Table of gap between filled and empty levels and substitution energy for point defects in crystals that contain barium

This entry collects the gap between filled and empty levels and substitution energy of 10 point defects in crystals that contain barium. The values are results of r2SCAN calculations performed with GPAW 26.7.0.

| crystal | crystal structure | defect | gap between filled and empty levels (eV) | substitution energy (eV) |
|---|---|---|---|---|
| Ba3Si4 | P4_2/mnm | La-doped, cell of 28 atoms | 0.000 | -0.519 |
| BaSi2 | P4_332 | Sr-doped, cell of 24 atoms | 0.094 | 0.023 |
| BaCuSi2P3 | P2_1/m | Sr-doped, cell of 42 atoms | 0.763 | 0.399 |
| K3BaSe2Cl | P4/mmm | I-doped, cell of 28 atoms | 1.325 | 1.064 |
| BaH2 | Pnma | Sc-doped, cell of 24 atoms | 0.144 | 1.205 |
| BaAg2SnS4 | I222 | Bi-doped, cell of 32 atoms | 0.000 | 1.721 |
| Ba2TiSnO6 | Fm-3m | In-doped, cell of 40 atoms | 0.000 | 2.073 |
| BaMg2P2 | P-3m1 | Cu-doped, cell of 30 atoms | 0.000 | 2.391 |
| BaAl2O4 | P6_322 | S-doped, cell of 42 atoms | 4.381 | 3.398 |
| Ba2ZrHfO6 | P4/mmm | Na-doped, cell of 30 atoms | 0.000 | 5.163 |

Comparison of the substitution energy with the gap between filled and empty levels reveals no consistent tendency in either direction.